**A table of effective hole mass, effective electron mass and minimum direct gap for crystals that contain indium**

For this part of the report we calculated the effective hole mass, effective electron mass and minimum direct gap of 9 crystals that contain indium using PBE in FLEUR MaX-R8.1, and the results are collected in the table. The mean atomic mass in the table is not a calculated result, since it follows directly from the formula.

```json
[
  {"crystal": "GaInN2", "structure": "Cm", "mean atomic mass (u)": 53.14, "hole mass (mₑ)": 0.143, "electron mass (mₑ)": 0.05, "minimum direct gap (eV)": 0.4},
  {"crystal": "GaInP2", "structure": "P3m1", "mean atomic mass (u)": 61.62, "hole mass (mₑ)": 0.183, "electron mass (mₑ)": 0.07, "minimum direct gap (eV)": 0.7},
  {"crystal": "InAgPCl", "structure": "P3m1", "mean atomic mass (u)": 72.28, "hole mass (mₑ)": 0.200, "electron mass (mₑ)": 0.11, "minimum direct gap (eV)": 0.8},
  {"crystal": "Sc4InN5", "structure": "C2/m", "mean atomic mass (u)": 36.47, "hole mass (mₑ)": 0.514, "electron mass (mₑ)": 0.42, "minimum direct gap (eV)": 1.4},
  {"crystal": "Y4Sc2GaInN8", "structure": "Pm", "mean atomic mass (u)": 46.38, "hole mass (mₑ)": 0.587, "electron mass (mₑ)": 0.34, "minimum direct gap (eV)": 0.8},
  {"crystal": "Ga2InN3", "structure": "P-3m1", "mean atomic mass (u)": 49.38, "hole mass (mₑ)": 0.630, "electron mass (mₑ)": 0.22, "minimum direct gap (eV)": 1.1},
  {"crystal": "Li4InAg3S4", "structure": "P-43m", "mean atomic mass (u)": 49.54, "hole mass (mₑ)": 1.242, "electron mass (mₑ)": 0.73, "minimum direct gap (eV)": 1.1},
  {"crystal": "Sc2GaInO6", "structure": "R3", "mean atomic mass (u)": 37.04, "hole mass (mₑ)": 1.809, "electron mass (mₑ)": 0.43, "minimum direct gap (eV)": 3.1},
  {"crystal": "AlInO3", "structure": "R-3c", "mean atomic mass (u)": 37.96, "hole mass (mₑ)": 1.875, "electron mass (mₑ)": 0.27, "minimum direct gap (eV)": 2.0}
]
```

The largest minimum direct gap we found belongs to Sc2GaInO6, at 3.1 eV. The smallest belongs to GaInN2, at 0.4 eV. In general, the effective hole mass and the minimum direct gap go up together, although not in every case. Ga2InN3 and Sc4InN5 depart from this pattern. The effective hole mass is larger for Ga2InN3 (0.630 mₑ) than for Sc4InN5 (0.514 mₑ), yet the minimum direct gap of Ga2InN3, at 1.1 eV, is smaller than the 1.4 eV found for Sc4InN5. We split the table into the 3 crystals that contain scandium and the others. The mean minimum direct gap is 1.8 eV for the first group and 1.0 eV for the second.